Table of crystals with the fluorite structure with their minimum optical phonon frequency, elastic constant C11 and Poisson's ratio

For 13 crystals with the fluorite structure, the table gives minimum optical phonon frequency, elastic constant C11 and Poisson's ratio. Everything in it was computed with PBEsol in Quantum ESPRESSO 7.5.

```
crystal  min. optical phonon at Γ (cm⁻¹)  C11 (GPa)  Poisson's ratio
SrI2                               83.33         53             0.35
BaBr2                              97.63         49             0.34
SrBr2                             107.29         63             0.34
SrCl2                             140.89         73             0.33
CaCl2                             158.61         95             0.35
BaF2                              182.94         95             0.31
NiCu2                             190.55        142             0.47
SrF2                              210.07        126             0.29
CdF2                              218.23        183             0.37
TiAl2                             239.10         88             0.45
ZrO2                              245.47        551             0.31
SrH2                              626.92         72             0.22
NbH2                             1117.00        288             0.31
```

Crystals with a higher minimum optical phonon frequency mostly have a higher elastic constant C11 as well, though not in every case. SrH2 and NiCu2 go against it. The minimum optical phonon frequency of SrH2 is higher than that of NiCu2 (626.92 cm⁻¹ and 190.55 cm⁻¹), but the elastic constant C11 of SrH2 is lower: 72 GPa compared with 142 GPa.